# Distance to the site's neighbours and density of states near the Fermi level of point defects in crystals that contain titanium

The table covers 16 point defects in crystals that contain titanium. Its columns give the distance to the site's neighbours and density of states near the Fermi level, computed with LDA in SIESTA 5.4.2.

```
crystal	crystal structure	defect	mean distance to neighbours (Å)	DOS within 0.4 eV of the Fermi level (states/eV per atom)
TiS2	–	6.25% Ta, sheet	2.4182	0.282
HfTi5N6	P2/m	20% W	2.1312	0.379
TiN	rock salt	12.5% Pd	2.2205	0.553
TiSnSe4	–	25% In, sheet	2.7328	0.352
ZrTi3Si4	Pm	12.5% Al	2.6338	0.423
TiIrO4	Cmmm	12.5% N	1.9491	0.288
Ti4AlRu5	P4/mmm	25% Hf	2.8622	0.296
Ti3Co2NiSi3	Amm2	16.7% In	2.6070	0.694
TiSnSe2S2	P3m1	12.5% P	2.5680	0.303
Ti3Nb2N5	I4/mmm	10% P	2.2173	0.436
TiW7	Cmmm	14.3% Ta	2.7488	0.648
Hf2Ti3N5	Immm	20% Se	2.6766	0.512
Ti4NbN5	Immm	10% O	2.1967	0.408
ZrTiSe2S2	P-3m1	25% P	2.4561	0.314
TiS	NiAs type	12.5% Se	2.5181	0.578
TiPtS4	P-3m1	Ga-doped, cell of 24 atoms	2.4507	0.195
```

Ti4AlRu5 with 25% Hf has the largest distance to the site's neighbours in the table, at 2.8622 Å. TiIrO4 with 12.5% N has the smallest distance to the site's neighbours, at 1.9491 Å. Do not look for a pattern between density of states near the Fermi level and distance to the site's neighbours here. The table shows none. For the 5 crystals that contain nitrogen, the distance to the site's neighbours averages 2.2885 Å. For all the others it averages 2.5404 Å.